The following table reports calculated minimum direct gaps for 15 crystals that contain selenium. The calculations were made with LDA, and FLEUR MaX-R8.1 was used throughout. The crystal structures had previously been relaxed with PBE+D3(BJ), and these calculations were made on the relaxed structures. Unlike the other columns, the mean atomic mass requires no calculation, being fixed by the formula.

| crystal | structure | mean atomic mass (u) | minimum direct gap (eV) |
|---|---|---|---|
| Mo2Se3S | C2/m | 76.8 | 1.200 |
| HfSe2 | CdI2 type | 112.1 | 1.252 |
| WMoSe4 | P-6m2 | 99.3 | 1.337 |
| W3SeS5 | Cm | 87.9 | 1.178 |
| W2Te3Se | P-3m1 | 138.2 | 0.682 |
| Sn3Se2S4 | Cm | 71.4 | 0.891 |
| YGaSe3 | P3m1 | 79.1 | 0.205 |
| Hf3Se2S4 | P3m1 | 91.3 | 1.179 |
| W3MoSe4S4 | P-6m2 | 91.0 | 0.710 |
| HfSeS | P6_3mc | 96.5 | 1.388 |
| Al2SeS | P6_3mc | 41.2 | 2.243 |
| Al2Se3 | P-3m1 | 58.2 | 1.060 |
| ZrPtSe4 | P2/c | 100.4 | 0.382 |
| Mo4SeS7 | Pm | 57.3 | 1.276 |
| PtSn2SeS5 | Cm | 74.6 | 1.044 |

Comparison of the mean atomic mass with the minimum direct gap reveals no consistent tendency in either direction.